**Change in volume per atom, maximum gap near the Fermi level and distance to the site's neighbours computed for point defects in crystals that contain aluminium**

The table lists change in volume per atom, maximum gap near the Fermi level and distance to the site's neighbours for 9 point defects in crystals that contain aluminium, calculated with PBEsol in VASP 6.6.1.

```
crystal     crystal structure                                               defect  change in volume (%)  max. gap near the Fermi level (eV)  mean distance to neighbours (Å)
Al3Ga2InN6               P3m1                           Pb-doped, cell of 36 atoms                  3.70                                0.48                             2.29
Al2SiO5                  Pnnm                           Zn-doped, cell of 32 atoms                  1.64                                4.53                             2.06
AlInAs2                 P-4m2                           Sn-doped, cell of 32 atoms                  1.58                                0.28                             2.67
GaAlN2                   P3m1                           Ge-doped, cell of 36 atoms                  1.52                                2.54                             1.94
AlGa3P4                  Pmm2                           Sn-doped, cell of 32 atoms                  1.30                                1.47                             2.51
AlSb                   Cmc2_1  6.25% Te, +0.5% biaxial strain in the (11-20) plane                  0.33                                0.92                             2.76
Ga3AlN4                    Cm                                             8.33% Zn                  0.23                                2.15                             1.99
Al2GaP3                  P3m1                                               25% Ge                  0.10                                1.03                             2.39
AlGa4AsP4                 R3m                           Si-doped, cell of 30 atoms                 −0.57                                0.97                             2.28
```

The largest value of maximum gap near the Fermi level is found for Zn-doped Al2SiO5, the smallest for Sn-doped AlInAs2. The two values are 4.53 eV and 0.28 eV. Crystals with a larger distance to the site's neighbours mostly have a smaller maximum gap near the Fermi level. Sn-doped AlGa3P4 and Pb-doped Al3Ga2InN6 deviate from this tendency. Sn-doped AlGa3P4 has the larger distance to the site's neighbours of the two (2.51 Å against 2.29 Å), yet its maximum gap near the Fermi level is larger than that of Pb-doped Al3Ga2InN6 (1.47 eV against 0.48 eV).